# Films that contain aluminium: calculated surface energy, electron affinity, mean nearest-neighbour distance and band gap

Calculations with PBEsol, carried out in the unnamed plane-wave code, provide the surface energy, electron affinity, mean nearest-neighbour distance and band gap of the 10 films that contain aluminium listed below.

```
crystal            crystal structure    film  surface energy (J/m²)  electron affinity (eV)  mean nearest-neighbour distance (Å)  band gap (eV)
AlGaAg2As2I2(100)                 C2  12.3 Å                  0.432                     4.1                                 2.50          0.929
AlGaInP3(110)                 C222_1   5.3 Å                  0.909                     3.5                                 2.36          1.038
AlIn4Sb2P3(11-20)                R3m   4.3 Å                  0.466                     3.7                                 2.50          1.577
Al2GaAs2P(11-20)                P3m1   7.9 Å                  0.803                     4.3                                 2.39          1.059
AlWO4(110)                      C2/m  14.5 Å                  1.555                     4.6                                 1.87          0.781
BaAlGeF(101)                  P4/nmm   3.9 Å                  0.667                     2.7                                 2.51          0.672
AlN(110)                 zinc blende  13.9 Å                  2.427                     3.0                                 1.86          2.657
Al2InAsP2(11-20)                P3m1   4.0 Å                  0.656                     3.8                                 2.35          1.956
AlGaIn2Sb4(11-20)               P3m1   4.5 Å                  0.392                     3.8                                 2.67          1.367
AlGa3As2P2(010)                   Cm   3.9 Å                  0.654                     3.8                                 2.32          1.709
```

The electron affinity ranges from 2.7 eV for BaAlGeF(101) to 4.6 eV for AlWO4(110). Within this set of crystals, the electron affinity shows no evident dependence on the band gap.